# Crystals of two elements and their c-axis Drude plasma energy, mean nearest-neighbour distance and density of states at the Fermi level

We calculated the c-axis Drude plasma energy, mean nearest-neighbour distance and density of states at the Fermi level of 8 crystals of two elements. The method was PBEsol. The calculations ran in GPAW 26.7.0. The mean atomic mass is not a result of the calculations. It follows from the formula.

```
crystal  structure  c-axis Drude plasma energy (eV)  mean nearest-neighbour distance (Å)  mean atomic mass (u)  DOS at the Fermi level (states/eV per atom)
CaGe2         R-3m                             2.75                                 2.69                 61.78                                        0.155
YGa2        P6/mmm                             4.08                                 2.66                 76.12                                        0.425
CaSi2         R-3m                             2.91                                 2.59                 32.08                                        0.184
MoSi2       I4/mmm                             2.75                                 2.59                 50.71                                        0.084
TaP        WC type                             2.54                                 2.52                105.96                                        0.142
MoP        WC type                             6.09                                 2.44                 63.46                                        0.386
MoC        WC type                             3.98                                 2.18                 53.98                                        0.205
VN         WC type                             1.64                                 2.05                 32.47                                        0.137
```

As a rule, a higher c-axis Drude plasma energy goes with a higher density of states at the Fermi level in this table. Compare MoSi2 with TaP. MoSi2 has a c-axis Drude plasma energy of 2.75 eV, TaP one of 2.54 eV. Still, MoSi2 has a lower density of states at the Fermi level, with 0.084 states/eV per atom against 0.142 states/eV per atom.

The c-axis Drude plasma energy ranges from 1.64 eV for VN to 6.09 eV for MoP. Averaged over the 3 crystals that contain molybdenum, the c-axis Drude plasma energy is 4.27 eV. Averaged over the others, it is 2.78 eV.